The table below lists the density of states near the Fermi level and minimum optical phonon frequency of 10 crystals that contain boron, all calculated with PBE in the unnamed plane-wave code.

| crystal | structure | DOS within 0.2 eV of the Fermi level (states/eV per atom) | min. optical phonon at Γ (cm⁻¹) |
|---|---|---|---|
| Sc3InB | Pm-3m | 0.96 | 115 |
| YSc3BN5 | R3m | 0.01 | -529 |
| VMnB2O6 | R-3 | 0.43 | 202 |
| GaBSb2 | C2/m | 0.41 | 59 |
| Sc3PbB | Pm-3m | 0.27 | 107 |
| Al2CuB6 | R-3m | 0.16 | 33 |
| GaInBAs3 | P3m1 | 0.05 | 45 |
| Ge2BC2 | I4/mmm | 0.16 | -302 |
| Mg3InB | Pm-3m | 0.42 | 99 |
| LaB2 | I4/mmm | 0.56 | 138 |

The minimum optical phonon frequency and the density of states near the Fermi level mostly move together in this table, with a higher minimum optical phonon frequency usually meaning a higher density of states near the Fermi level. The tendency does not hold for VMnB2O6 and Sc3InB. Although VMnB2O6 has a higher minimum optical phonon frequency (202 cm⁻¹ against 115 cm⁻¹), its density of states near the Fermi level (0.43 states/eV per atom) is lower than that of Sc3InB (0.96 states/eV per atom).

In the phonon table, a negative frequency is how an imaginary frequency is listed. An imaginary frequency means that the structure is not stable in this form.